### Degree of spin polarisation near the Fermi level, density of states near the Fermi level and net spin moment per atom of crystals of four elements from calculation

I ran WC calculations in FLEUR for 8 crystals of four elements, and the table gives the degree of spin polarisation near the Fermi level, density of states near the Fermi level and net spin moment per atom that came out of them. For the structures themselves I relied on a prior relaxation with PBE. I did not calculate the mean atomic mass. It comes directly from the chemical formula.

\begin{tabular}{lrrrrr}
\hline
crystal & structure & degree of spin polarisation (\%) & DOS within 0.2 eV of the Fermi level (states/eV per atom) & mean atomic mass (u) & net moment per atom (μB) \\
\hline
FeCoNiPt & Pmmm & 51 & 0.716 & 92 & 1.401 \\
ZrHfCr2N4 & Cmmm & 20 & 0.358 & 54 & 0.719 \\
CoCuAgPt & Pmmm & 75 & 1.303 & 106 & 0.539 \\
InCoAu2Sn & P3m1 & 59 & 0.973 & 137 & 0.307 \\
CsKFe4As4 & Cmmm & 66 & 0.841 & 70 & 0.307 \\
Ta4Co2WMo & P4/mmm & 46 & 0.639 & 140 & 0.252 \\
Li2NbOsO6 & R3 & 44 & 0.426 & 39 & 0.208 \\
LuAg2RuO4 & C2/m & 75 & 0.461 & 69 & 0.115 \\
\hline
\end{tabular}

Crystals with a higher mean atomic mass mostly have a higher density of states near the Fermi level as well. Ta4Co2WMo and CoCuAgPt go against this: with 140 u against 106 u, Ta4Co2WMo has the higher mean atomic mass, while its density of states near the Fermi level (0.639 states/eV per atom) is lower than that of CoCuAgPt (1.303 states/eV per atom).